I ran LDA calculations in SIESTA for 14 crystals that contain boron, and the table below gives the mean nearest-neighbour distance and density of states near the Fermi level that came out of them.

| crystal | structure | mean nearest-neighbour distance (Å) | DOS within 0.2 eV of the Fermi level (states/eV per atom) |
|---|---|---|---|
| Ti6BC3 | Amm2 | 2.14 | 0.750 |
| V2B | CdI2 type | 2.07 | 0.724 |
| CoNi2PtB4 | Pm | 1.95 | 0.502 |
| YAg3B | Pm-3m | 2.38 | 0.391 |
| AlBAs2 | P-3m1 | 2.17 | 0.342 |
| BS | wurtzite | 1.90 | 0.326 |
| InBSbN | Cm | 1.80 | 0.319 |
| TaB2 | P6/mmm | 1.98 | 0.307 |
| AlBSbN | Pmm2 | 1.88 | 0.246 |
| MgB2 | P6/mmm | 2.00 | 0.232 |
| ReB2 | P6_3/mmc | 1.95 | 0.205 |
| AuB3P3 | Pm | 1.85 | 0.149 |
| Al2B2AsN3 | Cm | 1.63 | 0.127 |
| MoB3 | R-3m | 1.86 | 0.112 |

The density of states near the Fermi level and the mean nearest-neighbour distance broadly go together here, so that a higher density of states near the Fermi level usually comes with a larger mean nearest-neighbour distance. BS and MgB2 go against the trend. With a density of states near the Fermi level of 0.326 states/eV per atom, BS lies above MgB2 at 0.232 states/eV per atom, while its mean nearest-neighbour distance is smaller, at 1.90 Å against 2.00 Å.